Electron affinity, ionisation energy and minimum direct gap of single layers that contain oxygen, computed values

Listed here are 9 single layers that contain oxygen together with their electron affinity, ionisation energy and minimum direct gap, which were computed with r2SCAN+rVV10 using VASP. The calculations start from structures that had already been relaxed with PBE+D3(BJ).

```json
[
  {"crystal": "NbIBrO", "electron affinity (eV)": 4.49, "ionisation energy (eV)": 5.6, "minimum direct gap (eV)": 1.2},
  {"crystal": "WMoO4", "electron affinity (eV)": 5.64, "ionisation energy (eV)": 6.9, "minimum direct gap (eV)": 1.9},
  {"crystal": "InBrO", "electron affinity (eV)": 4.63, "ionisation energy (eV)": 7.6, "minimum direct gap (eV)": 3.0},
  {"crystal": "SbBrO", "electron affinity (eV)": 4.96, "ionisation energy (eV)": 7.0, "minimum direct gap (eV)": 3.1},
  {"crystal": "Si2CO2", "electron affinity (eV)": 4.21, "ionisation energy (eV)": 7.4, "minimum direct gap (eV)": 3.3},
  {"crystal": "Mg4H2O5", "electron affinity (eV)": 0.60, "ionisation energy (eV)": 3.9, "minimum direct gap (eV)": 3.3},
  {"crystal": "As2O3", "electron affinity (eV)": 2.17, "ionisation energy (eV)": 6.5, "minimum direct gap (eV)": 4.3},
  {"crystal": "AlHO2", "electron affinity (eV)": 1.01, "ionisation energy (eV)": 6.0, "minimum direct gap (eV)": 5.0},
  {"crystal": "Li4I2O", "electron affinity (eV)": 1.12, "ionisation energy (eV)": 6.3, "minimum direct gap (eV)": 5.3}
]
```

Of all the crystals in the table, Li4I2O shows the largest minimum direct gap (5.3 eV) and NbIBrO the smallest (1.2 eV). There is a general tendency for the electron affinity to be smaller in crystals whose minimum direct gap is larger. This is not without exceptions. SbBrO, whose minimum direct gap of 3.1 eV is larger than that of NbIBrO (1.2 eV), has an electron affinity of 4.96 eV, which is larger than the 4.49 eV of NbIBrO. For the 3 crystals that contain bromine, the mean minimum direct gap comes to 2.4 eV, and for the others to 3.8 eV.